### Formation energy, effective electron mass and band gap of crystals of space group Imm2

For 14 crystals of space group Imm2, the table gives the formation energy, effective electron mass and band gap. These are calculated values, obtained with PBEsol in SIESTA 5.4.2. We include the mean atomic mass for reference. It comes from the chemical formula, not from the calculations.

| crystal | mean atomic mass (u) | formation energy (eV/atom) | electron mass (mₑ) | band gap (eV) |
|---|---|---|---|---|
| NbCrO4 | 34.82 | -2.29 | 1.17 | 0.3 |
| YNbO4 | 40.97 | -3.11 | 1.07 | 3.8 |
| LuYAl2O6 | 41.38 | -3.46 | 0.77 | 4.4 |
| BaSrZr2O6 | 50.34 | -3.52 | 0.63 | 3.4 |
| Mg2Sn3O5 | 48.47 | -1.72 | 0.60 | 1.2 |
| Mg2CdWO6 | 44.09 | -2.07 | 0.51 | 1.8 |
| Zn2Hg2PbS5 | 89.94 | -0.50 | 0.46 | 1.2 |
| Zn2CdWO6 | 52.30 | -1.51 | 0.42 | 1.4 |
| YScInN3 | 48.45 | -1.44 | 0.37 | 1.1 |
| Y2Sc2GaIn2N7 | 47.51 | -1.24 | 0.37 | 1.2 |
| Al3SbAs2 | 58.76 | -0.33 | 0.32 | 1.0 |
| Mg2Zn3O5 | 32.47 | -2.00 | 0.24 | 1.7 |
| Mg4CdSe4S | 55.76 | -1.13 | 0.18 | 2.2 |
| Mg2Cd3O5 | 46.58 | -1.72 | 0.17 | 0.6 |

- The effective electron mass is largest for NbCrO4, at 1.17 mₑ, and smallest for Mg2Cd3O5, at 0.17 mₑ.
- The formation energy and the effective electron mass tend to move in opposite directions: crystals with a higher formation energy usually have a smaller effective electron mass.
- One exception: Zn2Hg2PbS5 has a higher formation energy than Mg2Cd3O5 (-0.50 eV/atom against -1.72 eV/atom), while its effective electron mass is larger (0.46 mₑ against 0.17 mₑ).
- The mean effective electron mass is 0.34 mₑ for the 5 crystals that contain magnesium and 0.62 mₑ for all the others.